### Table of volume per atom, formation energy and band gap for crystals that contain oxygen

The table below lists the volume per atom, formation energy and band gap of 12 crystals that contain oxygen, all calculated with LDA in GPAW.

| crystal | volume per atom (Å³) | formation energy (eV/atom) | band gap (eV) |
|---|---|---|---|
| VCrO4 (Cmmm) | 9.204 | -2.4591 | 0.00 |
| Zr3SiO8 (R-3m) | 10.072 | -3.4987 | 2.66 |
| HfSiGeSnO8 (P-1) | 10.210 | -2.6287 | 2.29 |
| ZrHfO4 (P-4m2) | 10.632 | -3.8713 | 4.21 |
| LuGaO3 (P6_3/mmc) | 11.749 | -3.0190 | 2.25 |
| PbTiO3 (Amm2) | 11.977 | -2.6181 | 1.72 |
| VInPb2O6 (P4/mmm) | 12.438 | -1.7858 | 0.00 |
| YVO4 (I4_1/amd) | 12.630 | -3.3824 | 2.96 |
| Ba2TiTaO6 (P4/mmm) | 12.795 | -3.4206 | 0.00 |
| ZnAu2SnO4 (P-3m1) | 13.355 | -0.9098 | 0.00 |
| BaZr2PbO6 (P4/mmm) | 13.960 | -3.2214 | 3.34 |
| BaNbSO2 (P4/mmm) | 16.142 | -2.5495 | 0.00 |

The band gap and the formation energy mostly move in opposite directions here, with a larger band gap usually meaning a lower formation energy. Compare HfSiGeSnO8 with Ba2TiTaO6: the band gap is 2.29 eV for HfSiGeSnO8 and 0.00 eV for Ba2TiTaO6, so HfSiGeSnO8 has the larger band gap. Even so, its formation energy of -2.6287 eV/atom is higher than the -3.4206 eV/atom of Ba2TiTaO6. The 3 crystals that contain zirconium have a mean band gap of 3.40 eV, the others one of 1.02 eV.

Keep in mind that LDA tends to give band gaps smaller than the measured values. Keep in mind that LDA tends to underestimate volumes a little, which makes the densities slightly too high. Keep in mind that calculations like these don't tell us whether all of these crystals can actually be made. Some of them exist only on paper.